**A data brief on crystals that contain gallium: elastic constant C33, band gap, density and shear modulus**

We calculated the elastic constant C33, band gap, density and shear modulus of 10 crystals that contain gallium with r2SCAN+D3(BJ)-ATM, using the unnamed plane-wave code. The results are summarized in the table.

```
crystal            C33 (GPa)  band gap (eV)  density (g/cm³)  shear modulus (GPa)
GaTe (P6_3/mmc)         26.1           0.60              5.3                 15.9
Ga3InTeSe3 (P3m1)       27.6           0.82              5.2                 16.5
GaSe (P6_3/mmc)         30.6           1.51              5.0                 18.7
GaS (R-3m)              33.5           2.03              3.9                 21.7
Ga3Sb2As (I-4m2)        96.6           0.37              5.5                 38.3
Ga3Sb2P (I-4m2)        102.8           0.51              5.3                 40.3
GaAlAs2 (P-4m2)        118.9           1.50              4.5                 46.5
Ga2SbAs (P3m1)         130.1           0.00              5.5                 38.4
AlGa2As2P (P3m1)       165.9           1.52              4.4                 49.8
GaBPN (P3m1)           463.1           0.76              4.5                129.2
```

The elastic constant C33 is highest for GaBPN and lowest for GaTe, with values of 463.1 GPa and 26.1 GPa. Crystals with a higher shear modulus tend to have a higher elastic constant C33 as well. One exception is Ga3Sb2P. Its shear modulus of 40.3 GPa is higher than the 38.4 GPa of Ga2SbAs, but its elastic constant C33, 102.8 GPa, is lower than that of Ga2SbAs, 130.1 GPa. Of the crystals listed, 3 contain phosphorus. Their mean elastic constant C33 is 243.9 GPa, compared with 66.2 GPa for the others.